Calculation of gap between filled and empty levels and outward shift of the neighbours for tellurium vacancies

The table lists the gap between filled and empty levels and outward shift of the neighbours of 12 tellurium vacancies, as calculated at the rVV10 level with the unnamed plane-wave code.

| crystal | crystal structure | defect | gap between filled and empty levels (eV) | mean outward shift of neighbours (Å) |
|---|---|---|---|---|
| Ge4SnTe4Se | R3m | Te vacancy (site 2 of 4), cell of 29 atoms | 0.00 | -0.31 |
| GeBi2Sb2Te7 | P3m1 | Te vacancy (site 7 of 7), cell of 47 atoms | 0.32 | -0.23 |
| GeSb2Te2S2 | R3m | Te vacancy (3-fold site), cell of 27 atoms | 0.34 | -0.18 |
| AlGa2Te3 | C2/m | Te vacancy (next to 3 Ga), cell of 35 atoms | 0.64 | -0.17 |
| GeSb2Te2Se2 | R3m | Te vacancy (6-fold site), cell of 27 atoms | 0.02 | -0.15 |
| GeBi2Te4 | R3m | Te vacancy (next to 3 Bi), cell of 27 atoms | 0.32 | -0.13 |
| WMo3Te8 | Pmm2 | Te vacancy (site 3 of 4), cell of 23 atoms | 0.16 | -0.09 |
| Mo2Te2SeS | Cm | Te vacancy (site 1 of 4), cell of 23 atoms | 0.07 | -0.08 |
| ScGe2SbTe5 | P3m1 | Te vacancy (next to 6 Ge), cell of 35 atoms | 0.26 | -0.08 |
| MoTe2 | R3m | Te vacancy (site 1 of 2), cell of 35 atoms | 0.45 | -0.07 |
| AlGe2SbTe5 | P3m1 | Te vacancy (next to 3 Ge and 3 Sb), cell of 35 atoms | 0.00 | -0.04 |
| WMo3Te7Se | P3m1 | Te vacancy (site 1 of 7), cell of 35 atoms | 0.23 | 0.48 |

No systematic dependence of the outward shift of the neighbours on the gap between filled and empty levels can be discerned from these data. A mean outward shift of the neighbours of 0.06 Å is obtained for the 4 crystals that contain molybdenum, compared with -0.16 Å for the rest.